Listed below are the mean nearest-neighbour distance and surface energy of 11 films with (010) faces. All values were obtained from calculations with MACE-MPA-0 in MACE.

```
crystal          crystal structure    film  mean nearest-neighbour distance (Å)  surface energy (J/m²)
Zn2CdSe2S(010)                  Cm   6.1 Å                                2.397                   0.32
NbAlO4(010)                   Cmmm   6.6 Å                                1.905                   0.32
LiBi2(010)                    Cmcm   7.6 Å                                3.026                   0.39
Ta2O5(010)                    Cmmm  19.7 Å                                1.947                   0.69
NaLiY2Se4(010)                C2/m   6.1 Å                                2.755                   0.78
TiNbGe2(010)                  Cmmm   9.4 Å                                2.627                   0.99
AlIn2Cu3O6(010)               C2/m   9.6 Å                                1.910                   0.99
WP2(010)                    Cmc2_1   5.6 Å                                2.301                   1.12
Ga3Pd7(010)                   C2/m   6.2 Å                                2.547                   1.39
TaW2CN2(010)                  Amm2  17.6 Å                                2.151                   2.24
WMo(010)                      Cmmm  11.1 Å                                2.714                   3.04
```

In this set of crystals, the mean nearest-neighbour distance shows no clear dependence on the surface energy. The 3 crystals that contain tungsten have a mean surface energy of 2.13 J/m², the others one of 0.73 J/m².